## Computed band gap on the k-point mesh and net spin moment per atom across crystals of space group P2_1/c that contain oxygen

Calculations with PBE+U in VASP 6.6.1 gave the band gap on the k-point mesh and net spin moment per atom of 10 crystals of space group P2_1/c that contain oxygen, which are listed here. Zero stands for any gap under 0.1 eV.

```
crystal	gap on the k-point mesh (eV)	net moment per atom (μB)
Gd2ZnIrO6	0.00	1.303
V2Ni2AgO8	0.17	0.385
Rb2KCrO3	1.25	0.000
Rb2K2Cr2O5	0.40	0.545
Cs2RbCrO3	1.22	0.429
Cs3FeO3	2.20	0.000
Mn2BO4	0.63	1.286
Ni2CuP2O8	0.94	0.231
V2P2O7	3.17	0.000
FeTeO3F	2.63	0.000
```

The band gap on the k-point mesh is mostly smaller where the net spin moment per atom is larger, though not in every case. The tendency does not hold for Mn2BO4 and V2Ni2AgO8. The net spin moment per atom of Mn2BO4 is larger, 1.286 μB against 0.385 μB, but its band gap on the k-point mesh, 0.63 eV, is larger than that of V2Ni2AgO8, 0.17 eV.